Crystals that contain boron: volume per atom and density

Calculations with PBE in VASP give the volume per atom and density of the 14 crystals that contain boron shown in the table. The mean atomic mass is not a result of the calculations. It follows directly from the chemical formula.

| crystal | volume per atom (Å³) | mean atomic mass (u) | density (g/cm³) |
|---|---|---|---|
| B4C (C2/c) | 6.6 | 11 | 2.8 |
| PtB3 (P-3m1) | 8.6 | 57 | 10.9 |
| Ti2B3 (P4mm) | 10.3 | 26 | 4.1 |
| RuB4 (Im-3m) | 10.5 | 29 | 4.5 |
| TiB (CsCl type) | 10.8 | 29 | 4.5 |
| MgB (P4/mmm) | 12.1 | 18 | 2.4 |
| B5P (P4mm) | 13.5 | 14 | 1.7 |
| ZrB2 (Pmmm) | 15.0 | 38 | 4.2 |
| Mg3B (P2_1) | 16.5 | 21 | 2.1 |
| Al3B2As (P-62m) | 17.3 | 30 | 2.8 |
| B6I (P6/mmm) | 17.8 | 27 | 2.6 |
| HfBBr2 (P-3m1) | 23.4 | 87 | 6.2 |
| Ba3B2 (P-6m2) | 32.9 | 87 | 4.4 |
| Sr3B (Fm-3m) | 33.0 | 68 | 3.4 |

The density is highest for PtB3 and lowest for B5P, at 10.9 g/cm³ and 1.7 g/cm³ respectively. A higher mean atomic mass mostly goes with a higher density in this table. Compare Sr3B and RuB4: the mean atomic mass is 68 u for Sr3B and 29 u for RuB4, so Sr3B has the higher mean atomic mass. Its density, however, is lower: 3.4 g/cm³ against 4.5 g/cm³. Why is Sr3B less dense than RuB4 despite its heavier atoms? Its atoms take up more room (33.0 Å³ against 10.5 Å³), and density is mean atomic mass over volume per atom.